## Calculated Poisson's ratio and mean nearest-neighbour distance across crystals that contain tellurium

VASP was used to compute the Poisson's ratio and mean nearest-neighbour distance of 14 crystals that contain tellurium with PBEsol. The table collects the results. The mean atomic mass is not a calculated result. It follows directly from each formula.

```json
[
  {"crystal": "Ge4Te3Se (Pm-3m)", "Poisson's ratio": 0.1916, "mean nearest-neighbour distance (Å)": 2.9137, "mean atomic mass (u)": 94.04},
  {"crystal": "In2TeS (Pmn2_1)", "Poisson's ratio": 0.2498, "mean nearest-neighbour distance (Å)": 2.6731, "mean atomic mass (u)": 97.32},
  {"crystal": "Pb5Te4Se (R-3m)", "Poisson's ratio": 0.2519, "mean nearest-neighbour distance (Å)": 3.1721, "mean atomic mass (u)": 162.54},
  {"crystal": "Sn3TeSe2 (P-3m1)", "Poisson's ratio": 0.2568, "mean nearest-neighbour distance (Å)": 3.0078, "mean atomic mass (u)": 106.95},
  {"crystal": "SrMgTe2 (R-3m)", "Poisson's ratio": 0.2695, "mean nearest-neighbour distance (Å)": 3.0699, "mean atomic mass (u)": 91.78},
  {"crystal": "HgTe (P3_221)", "Poisson's ratio": 0.2958, "mean nearest-neighbour distance (Å)": 2.7431, "mean atomic mass (u)": 164.09},
  {"crystal": "Zn4Te3S (Pmm2)", "Poisson's ratio": 0.2985, "mean nearest-neighbour distance (Å)": 2.4796, "mean atomic mass (u)": 84.55},
  {"crystal": "ZnTeO4 (P2/c)", "Poisson's ratio": 0.3090, "mean nearest-neighbour distance (Å)": 1.9305, "mean atomic mass (u)": 42.83},
  {"crystal": "La3PbTe4 (Pm-3m)", "Poisson's ratio": 0.3266, "mean nearest-neighbour distance (Å)": 3.2123, "mean atomic mass (u)": 141.79},
  {"crystal": "ZnCd2Te3 (P3m1)", "Poisson's ratio": 0.3334, "mean nearest-neighbour distance (Å)": 2.7196, "mean atomic mass (u)": 112.17},
  {"crystal": "ZnCdTeSe (P3m1)", "Poisson's ratio": 0.3388, "mean nearest-neighbour distance (Å)": 2.5873, "mean atomic mass (u)": 96.09},
  {"crystal": "MgZnCdTe3 (P6_3mc)", "Poisson's ratio": 0.3413, "mean nearest-neighbour distance (Å)": 2.7119, "mean atomic mass (u)": 97.48},
  {"crystal": "MgCdHgTe3 (Imm2)", "Poisson's ratio": 0.3508, "mean nearest-neighbour distance (Å)": 2.8002, "mean atomic mass (u)": 120.02},
  {"crystal": "MgHg2Te3 (I-4m2)", "Poisson's ratio": 0.3534, "mean nearest-neighbour distance (Å)": 2.8032, "mean atomic mass (u)": 134.71}
]
```

Does the Poisson's ratio follow the mean nearest-neighbour distance here? Not in any clear way. Not every crystal here may be possible to make. Calculations of this kind cannot settle that, and some of these crystals exist only on paper.